## Surface energy, minimum direct gap, ionisation energy and electron affinity of films with (010) faces that contain sulfur

The table lists the surface energy, minimum direct gap, ionisation energy and electron affinity of 11 films with (010) faces that contain sulfur, calculated with PBE in Quantum ESPRESSO 7.5.

| crystal | crystal structure | film | surface energy (J/m²) | minimum direct gap (eV) | ionisation energy (eV) | electron affinity (eV) |
|---|---|---|---|---|---|---|
| HfPbS3(010) | Pnma | 7.6 Å | 0.396 | 2.0 | 6.250 | 4.33 |
| Mg3Zn3Se5S(010) | Cm | 12.3 Å | 0.350 | 2.1 | 5.993 | 3.87 |
| Zn4SeS3(010) | Cm | 5.9 Å | 0.410 | 2.3 | 5.942 | 3.66 |
| Cd3HgSe2S2(010) | Cm | 6.5 Å | 0.247 | 1.5 | 5.798 | 4.26 |
| Zn3TeSeS(010) | Cm | 8.2 Å | 0.262 | 2.0 | 5.641 | 3.67 |
| GaCuSeS(010) | Cc | 3.9 Å | 0.268 | 2.0 | 5.640 | 3.68 |
| Cd3TeSeS(010) | Imm2 | 6.6 Å | 0.273 | 1.2 | 5.351 | 4.13 |
| Sb2Te2S(010) | C2/m | 4.1 Å | 0.086 | 1.6 | 5.152 | 3.66 |
| SbAsTe2S(010) | C2/m | 4.0 Å | 0.070 | 1.4 | 5.140 | 3.80 |
| Zn5Te2SeS2(010) | Imm2 | 4.1 Å | 0.217 | 1.7 | 5.131 | 3.47 |
| SnPbTeS(010) | Cm | 4.4 Å | 0.136 | 1.4 | 4.700 | 3.42 |

Zn4SeS3(010) has the largest minimum direct gap in the table, 2.3 eV, and Cd3TeSeS(010) the smallest, 1.2 eV. Where the minimum direct gap is larger, the ionisation energy tends to be higher too. Compare Zn5Te2SeS2(010) and Cd3TeSeS(010): the minimum direct gap is 1.7 eV against 1.2 eV, so larger for Zn5Te2SeS2(010), but the ionisation energy of Zn5Te2SeS2(010), 5.131 eV, is lower than the 5.351 eV of Cd3TeSeS(010). For the 4 crystals that contain zinc, the minimum direct gap averages 2.0 eV. For the others it averages 1.6 eV.